## Calculated longitudinal speed of sound and Young's modulus of crystals of space group Imm2

This table gives longitudinal speed of sound and Young's modulus for 12 crystals of space group Imm2. The values are not measured. They were calculated with MACE-MPA-0, using MACE.

<table>
<tr><th>crystal</th><th>longitudinal speed of sound (km/s)</th><th>Young's modulus (GPa)</th></tr>
<tr><td>NiCuRu</td><td>5.5</td><td>204.2</td></tr>
<tr><td>TiTaN2</td><td>7.1</td><td>385.8</td></tr>
<tr><td>PdPtW</td><td>5.2</td><td>343.6</td></tr>
<tr><td>MnCrS2</td><td>4.3</td><td>67.4</td></tr>
<tr><td>Zn2CdTeS2</td><td>4.0</td><td>48.8</td></tr>
<tr><td>Ga2In3SbAs4</td><td>3.9</td><td>58.8</td></tr>
<tr><td>MnCrTe2</td><td>3.5</td><td>57.5</td></tr>
<tr><td>MnCrSe2</td><td>4.0</td><td>64.5</td></tr>
<tr><td>TaReTe2S2</td><td>3.5</td><td>64.8</td></tr>
<tr><td>AlGaInAs3</td><td>4.5</td><td>70.0</td></tr>
<tr><td>Zr3Sn3N8</td><td>5.9</td><td>153.4</td></tr>
<tr><td>Ta2NbN3</td><td>6.3</td><td>280.8</td></tr>
</table>

- Consider the series MnCrS2 4.3 km/s, MnCrSe2 4.0 km/s, MnCrTe2 3.5 km/s. One element is replaced by the next one down the same group, and each time the longitudinal speed of sound decreases.
- When the crystals are compared by Young's modulus, those with a higher Young's modulus mostly also have a higher longitudinal speed of sound.
- The tendency does not hold for TaReTe2S2 and Zn2CdTeS2. For TaReTe2S2, the Young's modulus is 64.8 GPa and the longitudinal speed of sound is 3.5 km/s. For Zn2CdTeS2, they are 48.8 GPa and 4.0 km/s. So TaReTe2S2 has the higher Young's modulus but the lower longitudinal speed of sound.
- For the 3 crystals that contain nitrogen, the mean longitudinal speed of sound is 6.4 km/s, compared with 4.3 km/s for the others.